### Films that contain platinum: mean nearest-neighbour distance and surface energy

This brief covers 7 films that contain platinum. Their mean nearest-neighbour distance and surface energy were calculated with EAM, run in LAMMPS.

```
crystal        crystal structure   film  mean nearest-neighbour distance (Å)  surface energy (J/m²)
Au3Pt(111)            Cu3Au type  9.3 Å                               2.7510                   0.59
AgPt(11-20)              WC type  8.4 Å                               2.6394                   1.80
PdPt3(111)            Cu3Au type  4.6 Å                               2.6379                   2.03
CuAu2Pt3(100)               C2/m  4.3 Å                               2.5886                   1.92
NiPt(10-10)                 R-3m  6.2 Å                               2.4958                   2.54
Fe3Ni2Pt(100)               C2/m  3.8 Å                               2.4937                   2.19
NiCu2Pt(010)                C2/m  5.3 Å                               2.4894                   2.36
```

The largest mean nearest-neighbour distance belongs to Au3Pt(111) and the smallest mean nearest-neighbour distance to NiCu2Pt(010). As a tendency, a larger mean nearest-neighbour distance goes with a lower surface energy. For PdPt3(111) and CuAu2Pt3(100) the order is different: PdPt3(111) has the larger mean nearest-neighbour distance (2.6379 Å versus 2.5886 Å), while its surface energy (2.03 J/m²) is higher than that of CuAu2Pt3(100) (1.92 J/m²).